## Crystals of space group P4/mmm that contain sulfur: calculated volume per atom and density

Below are 15 crystals of space group P4/mmm that contain sulfur with their volume per atom and density, as calculated using VASP with PBEsol. The mean atomic mass is not a calculated result. It follows directly from the formula.

| crystal | volume per atom (Å³) | density (g/cm³) | mean atomic mass (u) |
|---|---|---|---|
| Hg2TeS | 24.0 | 9.690 | 140.2 |
| SnPbSO2 | 16.9 | 7.684 | 78.0 |
| CdHg2SnS4 | 20.9 | 7.548 | 95.1 |
| LaLuS2 | 21.8 | 7.190 | 94.5 |
| SnPbSeS | 26.1 | 6.952 | 109.2 |
| Eu2SeS | 24.9 | 6.907 | 103.7 |
| BaSnSO2 | 17.8 | 5.958 | 64.0 |
| Sn2TeS | 27.7 | 5.942 | 99.3 |
| RbLaHf2S6 | 23.6 | 5.442 | 77.4 |
| SrSnSO2 | 17.0 | 5.289 | 54.1 |
| CaSn3SeS3 | 24.2 | 4.907 | 71.4 |
| CsLaSn2S6 | 24.8 | 4.703 | 70.2 |
| La2AlGaS6 | 20.1 | 4.677 | 56.7 |
| CaSnSO2 | 16.4 | 4.502 | 44.6 |
| ScP2S4I | 23.9 | 3.138 | 45.3 |

Of all entries, Hg2TeS has the highest density at 9.690 g/cm³, while ScP2S4I has the lowest at 3.138 g/cm³. Crystals with a higher density mostly have a higher mean atomic mass as well, though not in every case.

Against the tendency, SnPbSO2 shows a higher density than Eu2SeS (7.684 g/cm³ vs. 6.907 g/cm³), while its mean atomic mass is lower (78.0 u vs. 103.7 u). Eu2SeS is less dense than SnPbSO2 even though its atoms are heavier. The reason is that they take up more room: 24.9 Å³ per atom against 16.9 Å³. Likewise, CdHg2SnS4 shows a higher density than SnPbSeS (7.548 g/cm³ vs. 6.952 g/cm³), while its mean atomic mass is lower (95.1 u vs. 109.2 u). Volume per atom explains the result: 26.1 Å³ for SnPbSeS against 20.9 Å³ for CdHg2SnS4. This more than offsets the heavier atoms of SnPbSeS and makes it the less dense crystal. The series CaSnSO2 4.502 g/cm³, SrSnSO2 5.289 g/cm³, BaSnSO2 5.958 g/cm³ replaces one element by the next one down its group, and density grows at each step.